Below you'll find 12 crystals of space group Pm-3m with their bulk modulus, density and lattice parameter a. These are calculated values. The method was PBEsol, run in the unnamed code.

| crystal | bulk modulus (GPa) | density (g/cm³) | a (Å) |
|---|---|---|---|
| TiCr3N4 | 270 | 6.179 | 4.12 |
| Ti3CrN4 | 293 | 5.745 | 4.17 |
| Ti4C3N | 278 | 5.155 | 4.27 |
| Hf3VN4 | 270 | 12.228 | 4.44 |
| Y3InN | 94 | 6.088 | 4.76 |
| Ca3InO | 53 | 3.720 | 4.82 |
| Sr3InO | 42 | 4.802 | 5.14 |
| Lu4SeS3 | 108 | 9.373 | 5.37 |
| Al4SbAs3 | 81 | 4.856 | 5.38 |
| Ba3InO | 36 | 5.670 | 5.42 |
| Lu4Se3S | 98 | 9.703 | 5.49 |
| Al4Sb3As | 72 | 5.197 | 5.59 |

Crystals with a higher bulk modulus mostly have a smaller lattice parameter a. It is a tendency, not a strict rule. Lu4Se3S and Ca3InO go against this. Lu4Se3S has the higher bulk modulus, 98 GPa against 53 GPa. Yet its lattice parameter a is larger, 5.49 Å against 4.82 Å. Another exception is Lu4SeS3 compared with Y3InN. Lu4SeS3 has the higher bulk modulus, at 108 GPa against 94 GPa. Its lattice parameter a is nonetheless larger, at 5.37 Å against 4.76 Å for Y3InN.